Band gap on the k-point mesh and maximum atomic spin moment of crystals of space group R3

Calculations with PBE+U, carried out in VASP 6.6.1, yielded the band gap on the k-point mesh and maximum atomic spin moment of the 7 crystals of space group R3 shown in the table. A gap below 0.1 eV counts as zero.

| crystal | gap on the k-point mesh (eV) | max. spin moment of an atom (μB) |
|---|---|---|
| Ba2EuGd4O9 | 1.47 | 6.85 |
| Cr2InBiO6 | 1.78 | 2.94 |
| Mn3PO4F3 | 3.31 | 4.64 |
| Eu14Ga3As9P3 | 0.00 | 6.72 |
| VPt3O4F3 | 1.10 | 0.00 |
| Mn3SbO4F3 | 2.31 | 4.62 |
| Mn3AsO4F3 | 2.55 | 4.62 |

The band gap on the k-point mesh and the maximum atomic spin moment vary largely independently of each other in the table. The band gap on the k-point mesh decreases at every step of the series Mn3PO4F3 3.31 eV, Mn3AsO4F3 2.55 eV, Mn3SbO4F3 2.31 eV, in which a single element moves down its group.